# Formation energies for a set of crystals that contain selenium

For 11 crystals that contain selenium, the formation energies were calculated with rev-vdW-DF2, using Quantum ESPRESSO 7.5, and are given below. The mean atomic mass was taken from the formula and was not calculated.

```
crystal     structure  formation energy (eV/atom)  mean atomic mass (u)
Hf2PtSe4S2       P3m1                      −1.116                103.56
HfTiTeSe3      P2_1/m                      −1.089                 98.48
WMo3Se7S         P3m1                      −0.691                 88.05
SnPb4Se4S        I4mm                      −0.579                129.55
Al2TeSe          P3m1                      −0.534                 65.13
VW2MoSe8         P2/m                      −0.470                 95.53
CdPbSe2        Pmn2_1                      −0.403                119.39
Ge4Te2SeS          P1                      −0.172                 82.09
Ge5Se7S3         P3m1                      −0.163                 67.48
Sb2Te2Se         C2/m                      −0.162                115.54
SnPbSeC          P3m1                       0.527                104.22
```

The calculated formation energy was highest for SnPbSeC (0.527 eV/atom) and lowest for Hf2PtSe4S2 (−1.116 eV/atom). The formation energies did not follow the mean atomic masses in any clear way. Although Hf2PtSe4S2 and SnPbSeC were almost equal in mean atomic mass (103.56 u and 104.22 u), their formation energy was not: −1.116 eV/atom for Hf2PtSe4S2 and 0.527 eV/atom for SnPbSeC.